What you see in the table are the work function, mean nearest-neighbour distance and density of states near the Fermi level of 20 films that contain aluminium, calculated with PBEsol using GPAW.

```
crystal,crystal structure,film,work function (eV),mean nearest-neighbour distance (Å),DOS within 0.2 eV of the Fermi level (states/eV per atom)
AlB2(10-11),P6/mmm,14.2 Å,4.45,1.91,0.09
TiTaAl2C4(010),C2/m,4.6 Å,4.58,2.10,0.50
TiNb4AlC2(11-20),P-6m2,7.7 Å,3.53,2.28,0.77
AlCo(11-20),R-3m,5.4 Å,4.21,2.39,1.01
ZnAlGa2Co4(110),–,"8 Å, Zn at the surface",4.90,2.42,0.90
Al3NiCu2(10-10),P-3m1,3.6 Å,4.14,2.44,0.47
Al4CuRu(100),P2_1/m,4.1 Å,4.49,2.44,0.74
MnAlGe(100),–,"8 Å, Mn at the surface",4.64,2.48,0.65
Ti2AlSi3(010),Amm2,7.2 Å,4.28,2.54,0.64
Al5Cu7Sn2(110),–,"14 Å, Sn at the surface",4.00,2.55,0.31
AlGa3Au4(001),–,"13 Å, Al at the surface",4.36,2.59,0.34
AlAg(11-20),WC type,5.8 Å,4.10,2.63,0.33
TaAlGa2(100),I-4m2,7.6 Å,4.51,2.67,0.49
LiAlSi(001),P4/nmm,6.6 Å,3.20,2.67,0.16
Li9Al4(001),P-1,5.1 Å,2.90,2.68,0.34
LiAl(110),Fd-3m,4.5 Å,3.70,2.69,0.33
Na2MgAlSi2(100),–,"8 Å, Mg at the surface",3.71,2.71,0.54
TiAl(11-20),WC type,7.1 Å,3.45,2.72,0.91
TaAl(110),P4/mmm,9.9 Å,4.19,2.78,0.57
BaAlSi(11-20),P-6m2,8.6 Å,3.35,2.78,0.61
```

If you look for a relation between the density of states near the Fermi level and the work function here, you won't find a clear one. Averaged over the 3 crystals that contain lithium, the density of states near the Fermi level is 0.28 states/eV per atom. Over the remaining crystals it is 0.58 states/eV per atom. The density of states near the Fermi level spans from 0.09 states/eV per atom for AlB2(10-11) up to 1.01 states/eV per atom for AlCo(11-20).